Listed here are 16 crystals of space group Pm together with their formation energy and volume per atom. The values were computed with r2SCAN+rVV10 in the unnamed code. The mean atomic mass requires no calculation of the kind described here. It is fixed by the formula. Not all of these crystals are known to be obtainable. Such calculations cannot decide this, and some exist only in calculation.

| crystal | mean atomic mass (u) | formation energy (eV/atom) | volume per atom (Å³) |
|---|---|---|---|
| Nb2WMoSe6S2 | 83.6 | -0.913 | 20.8 |
| Pb4TeSeS2 | 137.4 | -0.609 | 29.6 |
| Ni3RuSi4 | 48.7 | -0.536 | 12.2 |
| Al2Bi2Te3S3 | 95.1 | -0.512 | 26.9 |
| Ni3PtSi3Ge | 66.0 | -0.468 | 13.0 |
| In2Bi2Te3S3 | 112.7 | -0.441 | 28.9 |
| NiRuSiGe | 65.1 | -0.428 | 13.2 |
| W3MoTe4Se4 | 122.8 | -0.344 | 24.5 |
| Ga2Bi2Te3S3 | 103.6 | -0.343 | 26.9 |
| Ge4TeSeSO | 68.1 | -0.330 | 22.6 |
| Ge2Sn2TeSe2S | 87.5 | -0.312 | 26.0 |
| Ge2SeS | 64.1 | -0.269 | 22.5 |
| Bi2Sb2Te3S3 | 114.0 | -0.257 | 29.8 |
| Ge4Te2SeS | 82.1 | -0.111 | 25.6 |
| Co3Mo3Si2Ge2 | 66.6 | -0.100 | 13.8 |
| Co3Mo3Si2Sn2 | 75.8 | 0.001 | 15.1 |

The volume per atom ranges from 12.2 Å³ for Ni3RuSi4 to 29.8 Å³ for Bi2Sb2Te3S3. A larger volume per atom mostly goes together with a higher mean atomic mass in this table. Against the tendency, Al2Bi2Te3S3 shows a larger volume per atom than W3MoTe4Se4 (26.9 Å³ against 24.5 Å³) together with a lower mean atomic mass (95.1 u against 122.8 u). Averaged over the 5 crystals that contain silicon, the volume per atom is 13.5 Å³, against 25.8 Å³ for the remaining crystals.